The table covers 8 crystals with the antifluorite structure. Its columns give the maximum zone-centre phonon frequency without LO shift and density of states near the Fermi level, as calculated with LDA in GPAW 26.7.0.

```
crystal  max. phonon at Γ, no LO shift (cm⁻¹)  DOS within 0.2 eV of the Fermi level (states/eV per atom)
Mg2Sn                                  221.03                                                        0.1
Mg2Pb                                  212.08                                                        0.1
Zn2Pb                                  125.43                                                        0.3
In2Pd                                  161.81                                                        0.4
Al2Ir                                  329.72                                                        0.4
Al2Rh                                  314.60                                                        0.5
Co2P                                   429.67                                                        0.5
Al2Co                                  339.35                                                        0.6
```

The table shows a tendency. The higher the maximum zone-centre phonon frequency without LO shift, the higher the density of states near the Fermi level, in most cases. Compare Mg2Sn and In2Pd. The maximum zone-centre phonon frequency without LO shift is 221.03 cm⁻¹ for Mg2Sn and 161.81 cm⁻¹ for In2Pd. The density of states near the Fermi level is 0.1 states/eV per atom for Mg2Sn and 0.4 states/eV per atom for In2Pd. So Mg2Sn has the higher maximum zone-centre phonon frequency without LO shift but the lower density of states near the Fermi level.